The table below lists substitution energy, distance to the site's neighbours and change in volume per atom for 12 indium-doped crystals. All values are calculated, using PET-OMat-S in UPET.

```json
[
  {"crystal": "LiAuSn2", "crystal structure": "P-3m1", "defect": "In-doped, cell of 36 atoms", "substitution energy (eV)": 0.794, "mean distance to neighbours (Å)": 3.07, "change in volume (%)": 3.012},
  {"crystal": "Zn2Al3", "crystal structure": "Immm", "defect": "In-doped, cell of 35 atoms", "substitution energy (eV)": 0.584, "mean distance to neighbours (Å)": 2.95, "change in volume (%)": 2.011},
  {"crystal": "GeSn7", "crystal structure": "P-43m", "defect": "In-doped, cell of 32 atoms", "substitution energy (eV)": -0.104, "mean distance to neighbours (Å)": 2.85, "change in volume (%)": 0.987},
  {"crystal": "AlCu", "crystal structure": "C2/m", "defect": "In-doped, cell of 30 atoms", "substitution energy (eV)": 0.625, "mean distance to neighbours (Å)": 2.83, "change in volume (%)": 1.734},
  {"crystal": "NiPtSi", "crystal structure": "P-62m", "defect": "In-doped, cell of 27 atoms", "substitution energy (eV)": 1.260, "mean distance to neighbours (Å)": 2.73, "change in volume (%)": 2.461},
  {"crystal": "Cu3Au", "crystal structure": "Cu3Au type", "defect": "In-doped, cell of 32 atoms", "substitution energy (eV)": 0.388, "mean distance to neighbours (Å)": 2.69, "change in volume (%)": 0.794},
  {"crystal": "AlGa4As5", "crystal structure": "R3m", "defect": "In-doped, cell of 30 atoms", "substitution energy (eV)": 0.317, "mean distance to neighbours (Å)": 2.63, "change in volume (%)": 1.509},
  {"crystal": "SiGe", "crystal structure": "P1", "defect": "In-doped, cell of 48 atoms", "substitution energy (eV)": 0.944, "mean distance to neighbours (Å)": 2.58, "change in volume (%)": 1.317},
  {"crystal": "TaC", "crystal structure": "rock salt", "defect": "In-doped, cell of 54 atoms", "substitution energy (eV)": 5.143, "mean distance to neighbours (Å)": 2.30, "change in volume (%)": 0.824},
  {"crystal": "MgZnO2", "crystal structure": "R-3m", "defect": "In-doped, −1.6% biaxial strain in the (0001) plane, cell of 28 atoms", "substitution energy (eV)": 5.038, "mean distance to neighbours (Å)": 2.22, "change in volume (%)": 2.729},
  {"crystal": "ScAlO3", "crystal structure": "R32", "defect": "In-doped, cell of 40 atoms", "substitution energy (eV)": 3.758, "mean distance to neighbours (Å)": 2.18, "change in volume (%)": 2.594},
  {"crystal": "ZnAlGaO4", "crystal structure": "Imma", "defect": "In-doped, cell of 28 atoms", "substitution energy (eV)": 1.970, "mean distance to neighbours (Å)": 2.11, "change in volume (%)": 3.736}
]
```

The substitution energy ranges from -0.104 eV for In-doped GeSn7 to 5.143 eV for In-doped TaC. If you sort by substitution energy, the distance to the site's neighbours mostly drops as you go. A higher substitution energy tends to mean a smaller distance to the site's neighbours. It doesn't hold for every pair. In-doped LiAuSn2 has a substitution energy of 0.794 eV and In-doped AlGa4As5 one of 0.317 eV. Still, the distance to the site's neighbours of In-doped LiAuSn2 (3.07 Å) is larger than that of In-doped AlGa4As5 (2.63 Å). Group the crystals by whether they contain oxygen. The 3 that do have a mean substitution energy of 3.589 eV. The others come to 1.106 eV.